Calculated formation energy and elastic constant C33 for crystals of space group P6/mmm

The table below gives the formation energy and elastic constant C33 of 8 crystals of space group P6/mmm, calculated with PET-OMAD-S in UPET.

| crystal | formation energy (eV/atom) | C33 (GPa) |
|---|---|---|
| CaMg10Cd | 0.0912 | 65.6 |
| LiPt5 | -0.0734 | 423.3 |
| SrGa2Au3 | -0.4790 | 158.4 |
| NbMoB4 | -0.5485 | 377.9 |
| HfNbB4 | -0.9278 | 336.9 |
| ZrNbB4 | -0.9461 | 345.9 |
| TiNbB4 | -0.9730 | 394.5 |
| ScH2Cl | -1.0402 | 299.0 |

The elastic constant C33 is highest for LiPt5 and lowest for CaMg10Cd, with values of 423.3 GPa and 65.6 GPa. In this table, the formation energy and the elastic constant C33 show no clear relation to each other. The elastic constant C33 drops steadily as one element is replaced by the next heavier member of its group (TiNbB4 394.5 GPa, ZrNbB4 345.9 GPa, HfNbB4 336.9 GPa). On average, the elastic constant C33 is 363.8 GPa for the 4 crystals that contain niobium, and 236.6 GPa for the rest.